Ran 9 crystals of space group R3 in MACE with MACE-MPA-0. The table lists the resulting elastic constant C33, volume per atom, density and elastic constant C44.

| crystal | C33 (GPa) | volume per atom (Å³) | density (g/cm³) | C44 (GPa) |
|---|---|---|---|---|
| WMoN2 | 956 | 9.934 | 12.9 | 215.0 |
| Mg2ZrSiO6 | 201 | 10.320 | 4.2 | 76.8 |
| Co3PdSi4 | 370 | 11.531 | 7.1 | 84.6 |
| Co3RuSi3Ge | 386 | 11.793 | 7.7 | 113.4 |
| Fe4Si3Sn | 256 | 12.375 | 7.2 | 84.0 |
| NaTa2AgO6 | 214 | 12.385 | 7.9 | 57.0 |
| Y3AlO6 | 194 | 13.014 | 5.0 | 71.1 |
| BaCo2SbAsO8 | 55 | 14.896 | 5.0 | 23.9 |
| Pt4SiGe3 | 168 | 16.054 | 13.3 | 40.7 |

Trend: higher elastic constant C44, higher elastic constant C33. It holds for most rows, not all. Compare Mg2ZrSiO6 and NaTa2AgO6. Mg2ZrSiO6 has the higher elastic constant C44, 76.8 GPa against 57.0 GPa. But its elastic constant C33 is lower, 201 GPa against 214 GPa. The 4 crystals that contain oxygen average 166 GPa in elastic constant C33. The others average 427 GPa.